12 crystals that contain copper listed. Their formation energies were calculated with r2SCAN, run in GPAW. Mean atomic mass here is a formula value, not an output of the runs.

```
crystal     structure  formation energy (eV/atom)  mean atomic mass (u)
CuAu3Sb4         P2/m                       0.019                 142.7
Co4NiCuS8       F-43m                      -0.550                  43.9
AlCuAg2          C2/c                      -0.030                  76.6
RbKInCuCl6      F-43m                      -1.592                  51.6
InCuSe2      I4_1/amd                      -0.358                  84.1
CuAg2Sn3     P6_3/mmc                       0.066                 105.9
CuBiBr4          R-3m                      -0.536                  98.7
VCu3S4          I-42m                      -0.653                  46.2
HfCuSn         P6_3mc                      -0.302                 120.2
CuAgHgSnS4        I-4                      -0.373                  77.4
Sr2CuS3          Immm                      -1.677                  55.8
Al2Cu9Ru        P-3m1                      -0.015                  60.6
```

Most crystals here follow one pattern. The higher the formation energy, the higher the mean atomic mass. A few break it. Al2Cu9Ru is an exception with respect to CuBiBr4. Its formation energy is higher (-0.015 eV/atom against -0.536 eV/atom), but its mean atomic mass is lower (60.6 u against 98.7 u).